# Films that contain iodine: surface energy and band gap

I ran PBE calculations in GPAW for 13 films that contain iodine. The table gives the resulting surface energy and band gap for each of them.

```
crystal         crystal structure    film  surface energy (J/m²)  band gap (eV)
Cu2HgI4(101)                I-42m   5.6 Å                  0.058           1.28
RbNaHI(110)                  P4mm  12.3 Å                  0.067           3.14
CuI(10-10)               wurtzite  14.9 Å                  0.080           1.35
CsTlI2(10-10)               P-3m1  13.5 Å                  0.083           2.89
Cs2PdI6(100)               I4/mmm   9.2 Å                  0.083           0.91
CsI(110)                CsCl type   6.6 Å                  0.101           3.42
CaIF(11-20)              P6_3/mmc   5.5 Å                  0.106           3.85
Na3I2Cl(11-20)              P-3m1   4.4 Å                  0.150           3.65
BiSI(010)                    Pnma   8.3 Å                  0.186           2.14
SrI2(001)                    Pnma  17.0 Å                  0.343           2.89
Sr2H3I(11-20)               P-3m1   4.2 Å                  0.352           3.08
Ca4TeCI2(010)                C2/m  10.4 Å                  0.431           0.55
Y3C2I(11-20)                P-3m1   3.7 Å                  0.892           0.00
```

The highest surface energy in the table belongs to Y3C2I(11-20) (0.892 J/m²), the lowest to Cu2HgI4(101) (0.058 J/m²). Band gap does not follow surface energy here in any way I can make out.